We computed the maximum atomic spin moments of 12 crystals of space group P-1 with r2SCAN in VASP. The values are listed below. Before these calculations, the structures were relaxed with a different method, PBE+U. The mean atomic mass in the table is not a result of the calculations. It follows directly from the chemical formula.

```
crystal,max. spin moment of an atom (μB),mean atomic mass (u)
Rb6NiGe2O8,0.00,50
Li3NiIrO5,1.55,35
Cr2NiS2O10,1.59,26
SrV4Ni3O12,1.63,33
Na3V3CuO8,1.70,28
Cr3Cd2O8,2.02,39
LiMnAsO5,2.88,27
Cs6FeGe2O8,3.62,66
FeCoC2O6,3.67,23
CrFe2Si2O8,4.03,27
Mn2Cd3O5,4.51,53
Mn4Fe3PtO12,4.59,39
```

For these crystals, the mean atomic mass and the maximum atomic spin moment appear to vary independently of each other. The largest maximum atomic spin moment in the table belongs to Mn4Fe3PtO12, with 4.59 μB, and the smallest maximum atomic spin moment to Rb6NiGe2O8, with 0.00 μB. Averaged over the 4 crystals that contain nickel, the maximum atomic spin moment is 1.19 μB. For the others, the mean is 3.38 μB.